Using GPAW with PBEsol, I obtained band gap, mean nearest-neighbour distance and formation energy for 9 crystals of space group P-31m that contain lead. These are listed in the table.

| crystal | band gap (eV) | mean nearest-neighbour distance (Å) | formation energy (eV/atom) |
|---|---|---|---|
| ZnPbSb4O12 | 1.817 | 2.04 | −1.4578 |
| SrPbSb4O12 | 2.397 | 2.06 | −1.7300 |
| Zr10AlSnPb6 | 0.000 | 2.90 | −0.4632 |
| PbSb2O6 | 1.979 | 2.06 | −1.4769 |
| CdPbSb4O12 | 1.771 | 2.05 | −1.4588 |
| Zr10ZnCdPb6 | 0.000 | 2.88 | −0.3953 |
| PbAs2O6 | 2.137 | 1.93 | −1.3184 |
| MgPbSb4O12 | 2.259 | 2.04 | −1.6331 |
| CaPbSb4O12 | 2.428 | 2.05 | −1.7239 |

The series MgPbSb4O12 2.259 eV, CaPbSb4O12 2.428 eV, SrPbSb4O12 2.397 eV shows no steady trend of the band gap down the group. As a rule, the band gap is smaller where the formation energy is higher, though not in every case. PbAs2O6 and CdPbSb4O12 are an exception. PbAs2O6 has the higher formation energy (−1.3184 eV/atom against −1.4588 eV/atom). Yet its band gap is larger, at 2.137 eV against 1.771 eV. The 6 crystals that contain antimony have a mean band gap of 2.108 eV. The others have a mean of 0.712 eV.